The table below lists the density and mean nearest-neighbour distance of 16 crystals that contain silicon, as calculated with MACE-MPA-0 in MACE. Of the quantities listed, only the mean atomic mass is independent of the calculations, since it is fixed by the formula.

| crystal | density (g/cm³) | mean atomic mass (u) | mean nearest-neighbour distance (Å) |
|---|---|---|---|
| ZrTi2NbSi8 (Pmm2) | 4.629 | 42 | 2.5287 |
| SiGeSn2 (R3m) | 4.966 | 85 | 2.5947 |
| TiPt7Si8 (Pm) | 11.163 | 102 | 2.4414 |
| Mg2In2HgSi (Pm) | 6.106 | 84 | 2.8523 |
| Pd3RuSi2Ge2 (Pm) | 8.463 | 78 | 2.4614 |
| Ni3PdSiGe (P2_1/m) | 8.608 | 64 | 2.3641 |
| Si5PbC6 (P3m1) | 4.924 | 35 | 1.9317 |
| PtIrSiGe (Pm) | 13.028 | 122 | 2.4493 |
| NiRu3SiGe (Pmn2_1) | 9.857 | 77 | 2.4439 |
| W4Si7Ge (Amm2) | 10.143 | 84 | 2.6093 |
| VCo6Si6 (P6/mmm) | 6.310 | 44 | 2.3557 |
| Ni2Pd5Si2Ge2 (P3m1) | 8.534 | 77 | 2.4533 |
| Si3Sn3N8 (Pm) | 4.804 | 39 | 1.8226 |
| Pt2SiGe (Pmc2_1) | 12.766 | 123 | 2.4459 |
| Ta2Si (CdI2 type) | 12.763 | 130 | 2.5233 |
| Zr2HfSiO8 (Pm) | 6.066 | 43 | 1.9709 |

Of the crystals listed, PtIrSiGe has the highest density, at 13.028 g/cm³, and ZrTi2NbSi8 the lowest density, at 4.629 g/cm³. The table shows a broad tendency for the mean atomic mass to follow the density: where the density is higher, the mean atomic mass is usually higher too. One departure concerns Ni3PdSiGe and SiGeSn2. With a density of 8.608 g/cm³, Ni3PdSiGe exceeds SiGeSn2 (4.966 g/cm³), while its mean atomic mass, at 64 u, is lower than that of SiGeSn2, at 85 u. It may appear surprising that SiGeSn2 is less dense than Ni3PdSiGe while having heavier atoms. The explanation lies in the volume per atom, which is 28.27 Å³ for SiGeSn2 and 12.32 Å³ for Ni3PdSiGe. As density is mass over volume per atom, this difference fully accounts for the result.